The table below lists the distance to the site's neighbours and change in volume per atom of 13 point defects in crystals that contain tungsten, as calculated with PET-OMAD-S in UPET.

| crystal | crystal structure | defect | mean distance to neighbours (Å) | change in volume (%) |
|---|---|---|---|---|
| WMoB4 | P-6m2 | 25% V | 2.249 | -1.3 |
| NbAl6W | P4/mmm | 8.33% Zn | 2.760 | -0.5 |
| TiW2 | CdI2 type | Mo-doped, cell of 27 atoms | 2.715 | -0.1 |
| WC | WC type | O-doped, +0.5% biaxial strain in the (0001) plane, cell of 36 atoms | 2.236 | 0.0 |
| HfWCN | P3m1 | Zr-doped, cell of 36 atoms | 2.334 | 0.2 |
| HfWN2 | P-6m2 | 5.56% O | 2.257 | 0.2 |
| HfWN | P31m | O-doped, cell of 27 atoms | 2.157 | 0.2 |
| Rh3W | P6_3/mmc | Ta-doped, cell of 24 atoms | 2.717 | 0.4 |
| Ti2W2SiC3 | P-3m1 | 25% Nb | 2.155 | 1.2 |
| W2B | I4/mcm | Zr-doped, cell of 24 atoms | 2.797 | 1.5 |
| TiPd2WSi4 | P4/mmm | Cd-doped, cell of 32 atoms | 2.870 | 1.6 |
| WSiC2 | P6_3mc | Sb-doped, cell of 32 atoms | 2.090 | 2.6 |
| WMoC | P2_12_12 | 12.5% P | 2.286 | 3.7 |

The largest distance to the site's neighbours is found for Cd-doped TiPd2WSi4 and the smallest for Sb-doped WSiC2. For this set, the change in volume per atom and the distance to the site's neighbours appear to be unrelated. Separating the 5 crystals that contain carbon from the others gives mean distances to the site's neighbours of 2.220 Å and 2.565 Å, respectively.